**How crystals that contain germanium compare in band gap and effective hole mass**

Using PBE as implemented in SIESTA, we computed the band gap and effective hole mass of 17 crystals that contain germanium, and the table shows them side by side. The structures themselves come from an earlier relaxation with PBEsol. One column stands apart: the mean atomic mass follows from the composition, not from the calculations.

\begin{tabular}{lrrr}
\hline
crystal & band gap (eV) & mean atomic mass (u) & hole mass (mₑ) \\
\hline
Zr2HfGeO8 (Pmmm) & 1.32 & 46.8 & 2.040 \\
Si7Ge (R3m) & 0.54 & 33.7 & 0.200 \\
ZrGe2SnO8 (Pmm2) & 0.86 & 40.3 & 1.649 \\
MgGeSb2 (Pna2\_1) & 0.39 & 85.1 & 0.102 \\
Hf4Si2GeSnO16 (P-4m2) & 3.73 & 50.7 & 2.774 \\
SiGe5N8 (R-3m) & 2.18 & 35.9 & 0.763 \\
ZnCdGe2O6 (R3) & 1.96 & 41.9 & 2.761 \\
Hf2Si3GeN8 (Cm) & 1.75 & 44.7 & 0.965 \\
Hf2GeSnO8 (Cmmm) & 1.83 & 56.4 & 1.773 \\
Al2Ga2GeO8 (C2/m) & 2.96 & 30.3 & 2.829 \\
ZrHf3Pt4Ge4 (P-43m) & 1.19 & 141.5 & 0.346 \\
GeSnO4 (Cmmm) & 0.74 & 42.6 & 1.371 \\
Ti2GeSnO8 (Pmmm) & 1.28 & 34.6 & 1.655 \\
SrSiGePbO6 (Pmmm) & 0.30 & 49.2 & 0.625 \\
MgZnGe2O4 (P3m1) & 0.76 & 37.4 & 1.253 \\
TiSiGeN4 (Pm) & 1.87 & 29.2 & 1.123 \\
Si7Ge8Sn (Pm) & 0.32 & 56.0 & 0.146 \\
\hline
\end{tabular}

Across the table, effective hole masses run from 0.102 mₑ for MgGeSb2 to 2.829 mₑ for Al2Ga2GeO8. Where the band gap is larger, the effective hole mass is usually larger too. SiGe5N8 and Ti2GeSnO8 do not fit the pattern. The band gap of SiGe5N8, 2.18 eV, is larger than that of Ti2GeSnO8, 1.28 eV, but its effective hole mass is smaller: 0.763 mₑ versus 1.655 mₑ. Hf2Si3GeN8 and ZrGe2SnO8 also go against the trend: Hf2Si3GeN8 has the larger band gap, 1.75 eV against 0.86 eV, yet its effective hole mass is smaller than that of ZrGe2SnO8, 0.965 mₑ against 1.649 mₑ.